## A look at bulk modulus and elastic constant C11 in crystals that contain rhodium

None of the values below were measured. The bulk modulus and elastic constant C11 of these 14 crystals that contain rhodium were calculated with r2SCAN in the unnamed code.

\begin{tabular}{lrrr}
\hline
crystal & structure & bulk modulus (GPa) & C11 (GPa) \\
\hline
YRh & CsCl type & 117.01 & 163.50 \\
TiAl2Rh & P3m1 & 127.33 & 185.09 \\
Al2CuRh & P3m1 & 139.07 & 212.12 \\
Al4Ni3Rh & P4/mmm & 184.64 & 226.18 \\
MgRh2O4 & spinel & 188.24 & 246.72 \\
AlRh & P3m1 & 159.41 & 269.29 \\
Cu2PtRh & I4/mmm & 212.71 & 279.09 \\
Al2RhMo & P4/mmm & 193.56 & 349.73 \\
Al2FeRh & Heusler & 204.32 & 360.40 \\
AgRh2Ru & P3m1 & 218.01 & 377.56 \\
Nb6CoRh & Pm-3 & 207.26 & 389.55 \\
TiNbRhMo & F-43m & 215.87 & 397.34 \\
TaCo2Rh & P4/mmm & 273.81 & 431.76 \\
Ni2Rh7 & P-31m & 249.65 & 471.23 \\
\hline
\end{tabular}

TaCo2Rh tops the list for bulk modulus with 273.81 GPa, while YRh comes last with 117.01 GPa. By and large, the higher the bulk modulus, the higher the elastic constant C11. Cu2PtRh and Al2FeRh go against this tendency. Cu2PtRh has the higher bulk modulus (212.71 GPa against 204.32 GPa), yet its elastic constant C11 is lower than that of Al2FeRh: 279.09 GPa compared with 360.40 GPa. On average, the bulk modulus comes to 168.06 GPa for the 6 crystals that contain aluminium, and to 210.32 GPa for the rest.